For 10 crystals that contain tellurium I calculated the formation energy and band gap with r2SCAN, using GPAW, and collected the results below. The mean atomic mass column isn't a calculated result. It follows directly from the formula.

| crystal | structure | mean atomic mass (u) | formation energy (eV/atom) | band gap (eV) |
|---|---|---|---|---|
| Cd2TeSe | C222 | 107.8 | -0.6509 | 0.992 |
| Cd4TeSeS2 | C2/m | 90.0 | -0.5938 | 0.000 |
| Zn2Cd2TeSe2S | Pmm2 | 84.1 | -0.7339 | 1.106 |
| Cd8TeSe4S3 | P3m1 | 89.9 | -0.7437 | 1.157 |
| AsTe | NiAs type | 101.3 | 0.2562 | 0.000 |
| Cs3AuTe | P6_3/mmc | 144.7 | -0.6208 | 2.287 |
| Sb2TeS2 | I4/mmm | 87.0 | -0.0185 | 0.000 |
| TiSn3Te3SeS4 | Cm | 82.8 | -0.5330 | 0.000 |
| MgPbTeSe | P3m1 | 109.5 | -0.7650 | 1.037 |
| NaGaTeSe | P4mm | 74.8 | -0.3962 | 0.000 |

There is a rough inverse trend. A higher formation energy usually comes with a smaller band gap. Cs3AuTe and MgPbTeSe go against this. Cs3AuTe has the higher formation energy of the two (-0.6208 eV/atom against -0.7650 eV/atom), yet its band gap is larger: 2.287 eV against 1.037 eV.